## Crystals that contain selenium: calculated Debye temperature, Poisson's ratio, formation energy and Young's modulus

Below are calculated values of the Debye temperature, Poisson's ratio, formation energy and Young's modulus for 15 crystals that contain selenium. The method is PET-OMAD-S, and the program is UPET.

| crystal | structure | elastic Debye temperature (K) | Poisson's ratio | formation energy (eV/atom) | Young's modulus (GPa) |
|---|---|---|---|---|---|
| AlInSe2 | C2/c | 173.0 | 0.28 | -0.6469 | 29.67 |
| MgSe | zinc blende | 208.2 | 0.38 | -1.2129 | 30.66 |
| Cd10Te8SeS | Pm | 165.3 | 0.35 | -0.4036 | 38.55 |
| Cd4Hg2Se5S | P3m1 | 164.6 | 0.38 | -0.4464 | 38.57 |
| Cd4TeSeS2 | Amm2 | 185.3 | 0.37 | -0.5259 | 41.21 |
| HfZnCu2Se4 | I-4 | 189.3 | 0.39 | -0.5784 | 44.53 |
| Zn2CdHg5Se4S4 | Amm2 | 178.8 | 0.36 | -0.3658 | 46.43 |
| Ga2HgSe4 | I-4 | 200.3 | 0.27 | -0.4887 | 49.10 |
| BeCd2TeSe2 | P3m1 | 212.0 | 0.33 | -0.4960 | 52.13 |
| Zn4Cd6Te3SeS6 | P1 | 226.8 | 0.34 | -0.5730 | 55.51 |
| Cd2Pb6Se5S3 | Pm | 184.5 | 0.33 | -0.5160 | 55.91 |
| Pb3SeS2 | Immm | 193.6 | 0.30 | -0.5386 | 62.40 |
| Sc3PbSe4 | Pm-3m | 264.0 | 0.32 | -1.2373 | 80.72 |
| Mg3ZnTeSe3 | Imma | 315.6 | 0.25 | -0.9130 | 86.10 |
| Mg5Se4S | Immm | 404.4 | 0.22 | -1.3048 | 106.60 |

The Debye temperature and the formation energy tend to move in opposite directions. Where the Debye temperature is higher, the formation energy is mostly lower. Compare Ga2HgSe4 with AlInSe2. The Debye temperature is higher for Ga2HgSe4 (200.3 K) than for AlInSe2 (173.0 K). Still, the formation energy of Ga2HgSe4 is higher, at -0.4887 eV/atom against -0.6469 eV/atom. The mean formation energy is -1.1436 eV/atom for the 3 crystals that contain magnesium. It is -0.5681 eV/atom for the remaining crystals. MgSe and BeCd2TeSe2 are close in Debye temperature (208.2 K, 212.0 K). They differ clearly in formation energy (-1.2129 eV/atom, -0.4960 eV/atom).

A calculated crystal is not necessarily one that can be made. These calculations do not decide this. Some of the crystals here are known only on paper.